Ionisation energy, mean nearest-neighbour distance and minimum direct gap for a set of films with (010) faces that contain arsenic

Each of the 7 films with (010) faces that contain arsenic in the table was calculated with PBE using the unnamed code, and the columns give their ionisation energy, mean nearest-neighbour distance and minimum direct gap.

\begin{tabular}{lrrrrr}
\hline
crystal & crystal structure & film & ionisation energy (eV) & mean nearest-neighbour distance (Å) & minimum direct gap (eV) \\
\hline
Al6As5P(010) & Cm & 6.0 Å & 5.44 & 2.431 & 0.4 \\
Ga2InAs3(010) & Imm2 & 18.7 Å & 4.86 & 2.508 & 0.4 \\
Al2GaAsP2(010) & Imm2 & 5.9 Å & 5.27 & 2.380 & 0.8 \\
Al2Ga2InAs2P3(010) & Cm & 6.0 Å & 5.34 & 2.409 & 0.8 \\
AlGaInAs3(010) & – & 10 Å, As at the surface & 4.95 & 2.508 & 0.9 \\
Ga3As2P(010) & Imm2 & 18.0 Å & 4.96 & 2.416 & 1.0 \\
GaInAsP(010) & Cm & 10.3 Å & 5.10 & 2.456 & 1.1 \\
\hline
\end{tabular}

As a rule, though not always, a crystal with a higher ionisation energy has a smaller mean nearest-neighbour distance. An exception is found in Al6As5P(010) and Al2GaAsP2(010), where the crystal with the higher ionisation energy, Al6As5P(010) (5.44 eV against 5.27 eV), has the larger mean nearest-neighbour distance, 2.431 Å against 2.380 Å. Of the crystals listed, Al6As5P(010) has the highest ionisation energy, 5.44 eV, and Ga2InAs3(010) the lowest, 4.86 eV. The 4 crystals that contain aluminium have a mean ionisation energy of 5.25 eV, compared with 4.97 eV for the rest.